On the density and volume per atom of crystals that contain niobium

The following table gives the calculated density and volume per atom of 8 crystals that contain niobium. The calculations were carried out with LAK in VASP. It should be borne in mind that the mean atomic mass is determined by the chemical formula alone and was not calculated. Whether each of these crystals can actually be made is not established by such calculations. Some are known only as computed structures.

| crystal | density (g/cm³) | volume per atom (Å³) | mean atomic mass (u) |
|---|---|---|---|
| Ti2Ta2NbC5 (Imm2) | 9.17 | 11.05 | 61 |
| NbAl2Ni4Mo (P4/mmm) | 7.40 | 13.39 | 60 |
| NbAl (WC type) | 5.62 | 17.72 | 60 |
| K2TaNbO6 (Amm2) | 5.64 | 13.18 | 45 |
| Ba2ScNbO6 (Fm-3m) | 5.81 | 14.52 | 51 |
| Nb3Al2Mo3C4 (P-3m1) | 6.96 | 13.29 | 56 |
| NbN (I4_1md) | 7.77 | 11.43 | 53 |
| KNb2BiO6 (I-42m) | 6.59 | 13.35 | 53 |

The density ranges from 5.62 g/cm³ for NbAl to 9.17 g/cm³ for Ti2Ta2NbC5. The density tends to be lower where the volume per atom is larger. An exception is provided by NbAl2Ni4Mo and K2TaNbO6. The volume per atom is larger for NbAl2Ni4Mo, at 13.39 Å³ compared with 13.18 Å³, yet the density of NbAl2Ni4Mo is higher, at 7.40 g/cm³ compared with 5.64 g/cm³. The atoms of NbAl2Ni4Mo are heavier on average than those of K2TaNbO6, with a mean atomic mass of 60 u compared with 45 u. This is sufficient to make NbAl2Ni4Mo the denser of the two, even though its volume per atom is the larger. A mean density of 6.01 g/cm³ is obtained for the 3 crystals that contain oxygen, as compared with 7.38 g/cm³ for the others.